The following table gives calculated values of formation energy and density of states near the Fermi level for 10 crystals that contain nickel. All values were obtained with PBEsol in SIESTA.

```
crystal	structure	formation energy (eV/atom)	DOS within 0.2 eV of the Fermi level (states/eV per atom)
RbScNiN2	P-4m2	-0.773	0.196
LuScNiO4	I4mm	-2.543	0.201
CoNiPd2Si2Ge2	Pm	-0.420	0.305
FeCoNi2B4	Pm	-0.428	0.409
Ni3Sb4	C2/m	-0.075	0.494
HfGaNi2As	I4mm	-0.479	0.593
FeCoNi2	Pmma	-0.064	0.720
Ta2CoNi	Pmmm	-0.157	0.989
Co2NiCu2	Imm2	0.129	1.062
Ti2ZnNi	P4/mmm	-0.283	1.144
```

Crystals with a higher density of states near the Fermi level tend, on the whole, to have a higher formation energy as well. Ti2ZnNi departs from this tendency. Its density of states near the Fermi level is higher than that of FeCoNi2 (1.144 states/eV per atom against 0.720 states/eV per atom), yet its formation energy is lower (−0.283 eV/atom against −0.064 eV/atom).

The comparison of HfGaNi2As with CoNiPd2Si2Ge2 likewise departs from the trend. Here HfGaNi2As exhibits the higher density of states near the Fermi level (0.593 states/eV per atom versus 0.305 states/eV per atom), yet its formation energy of −0.479 eV/atom is lower than the −0.420 eV/atom found for CoNiPd2Si2Ge2. At the extremes of the table are Ti2ZnNi, whose density of states near the Fermi level of 1.144 states/eV per atom is the highest density of states near the Fermi level listed, and RbScNiN2, whose density of states near the Fermi level of 0.196 states/eV per atom is the lowest density of states near the Fermi level.